The table lists the formation energy and lattice parameter a of 9 crystals of space group I-42m that contain tellurium, calculated with PBE in GPAW. The column of mean atomic mass is taken from the formula alone.

```
crystal,formation energy (eV/atom),mean atomic mass (u),a (Å)
Ga3InTe4,-0.23,104,8.2582
Rb3NbTe4,-0.73,107,7.8660
Li3BiTe4,-0.48,93,6.5902
Li3SbTe4,-0.52,82,6.5501
Li3PTe4,-0.48,70,6.5493
ZnCdHg2Te4,-0.33,136,6.5142
Au2HgSiTe4,-0.09,142,6.4163
Ag2HgSiTe4,-0.12,119,6.3951
Cu2HgSiTe4,-0.13,108,6.2149
```

The largest lattice parameter a belongs to Ga3InTe4 (8.2582 Å), the smallest to Cu2HgSiTe4 (6.2149 Å). In most pairs of crystals, the one with the higher formation energy has the smaller lattice parameter a. Ga3InTe4 goes against this: its formation energy is higher than that of Li3SbTe4 (-0.23 eV/atom against -0.52 eV/atom), yet its lattice parameter a is larger (8.2582 Å against 6.5501 Å). The lattice parameter a grows steadily down the group: Cu2HgSiTe4 6.2149 Å, Ag2HgSiTe4 6.3951 Å, Au2HgSiTe4 6.4163 Å.